Calculated shear modulus, formation energy, bulk modulus and lattice parameter a for crystals of the CsCl type

What you see in the table are the shear modulus, formation energy, bulk modulus and lattice parameter a of 12 crystals of the CsCl type, calculated with SevenNet-0 using SevenNet.

| crystal | shear modulus (GPa) | formation energy (eV/atom) | bulk modulus (GPa) | a (Å) |
|---|---|---|---|---|
| CrFe | 62.7 | 0.007 | 249.14 | 2.835 |
| TiRu | 51.3 | -0.789 | 212.42 | 3.086 |
| CoCu | 44.3 | 0.225 | 185.89 | 2.841 |
| NbW | 39.7 | -0.137 | 248.30 | 3.244 |
| NbMo | 35.4 | -0.221 | 225.14 | 3.241 |
| AlNi | 35.3 | -0.670 | 172.13 | 2.886 |
| MnNi | 30.1 | -0.066 | 154.13 | 2.916 |
| ZrRu | 26.9 | -0.620 | 184.48 | 3.283 |
| CoGe | 19.0 | -0.055 | 183.85 | 2.915 |
| MgAg | 11.9 | -0.235 | 59.09 | 3.340 |
| RbF | 7.6 | -2.552 | 21.51 | 3.460 |
| NiGe | 4.0 | -0.105 | 139.72 | 2.950 |

- Roughly speaking, the crystals with the higher formation energy are the ones with the smaller lattice parameter a, though there are exceptions.
- One pair that breaks the pattern is NbW and AlNi. The formation energy of NbW is -0.137 eV/atom and that of AlNi is -0.670 eV/atom, yet the lattice parameter a of NbW, 3.244 Å, is larger than the 2.886 Å of AlNi.
- The same thing happens with MgAg and TiRu. MgAg has a higher formation energy than TiRu (-0.235 eV/atom versus -0.789 eV/atom), and still its lattice parameter a is larger, 3.340 Å compared with 3.086 Å.
- If we split the table, the 3 crystals that contain nickel average 2.917 Å in lattice parameter a, and the others average 3.138 Å.